The density and volume per atom shown here for 18 crystals that contain indium come from PET-OMat-S calculations run in UPET. The column for mean atomic mass is derived from the formula alone.

| crystal | structure | density (g/cm³) | volume per atom (Å³) | mean atomic mass (u) |
|---|---|---|---|---|
| Sc3AlIn2N6 | Cm | 5.7 | 11.552 | 40 |
| AlIn3N4 | C2/m | 7.4 | 11.991 | 53 |
| YSc3In2N6 | C2/m | 5.9 | 12.622 | 45 |
| InNi3 | P6_3/mmc | 9.3 | 13.013 | 73 |
| Y2InN3 | Immm | 6.5 | 14.230 | 56 |
| CrInCoCu | P4mm | 8.2 | 14.604 | 72 |
| Al3In3Co2Cu2 | Pm | 6.8 | 16.480 | 67 |
| Al3In | I4/mmm | 4.2 | 19.318 | 49 |
| InMo | P4/nmm | 9.1 | 19.325 | 105 |
| InCuPtPb | F-43m | 12.3 | 19.658 | 145 |
| InBAs2 | R3m | 5.4 | 21.221 | 69 |
| In2Hg3Pt3 | Pm | 13.7 | 21.413 | 177 |
| In2AsN | P-4m2 | 6.0 | 22.126 | 80 |
| In2AsN | Pm | 6.0 | 22.167 | 80 |
| ScIn4BAs5N | P3m1 | 5.0 | 25.040 | 75 |
| GaIn6P7 | R3m | 4.5 | 25.651 | 70 |
| Ga4InSb5 | I-4m2 | 5.3 | 31.269 | 100 |
| InAlSb2 | P-6m2 | 5.0 | 32.041 | 96 |

Of all entries, InAlSb2 has the largest volume per atom, at 32.041 Å³, and Sc3AlIn2N6 the smallest, at 11.552 Å³. The table shows a tendency for a higher mean atomic mass to go along with a larger volume per atom. Against the tendency, InMo has a higher mean atomic mass than GaIn6P7 (105 u against 70 u) and still a volume per atom that is smaller, 19.325 Å³ against 25.651 Å³.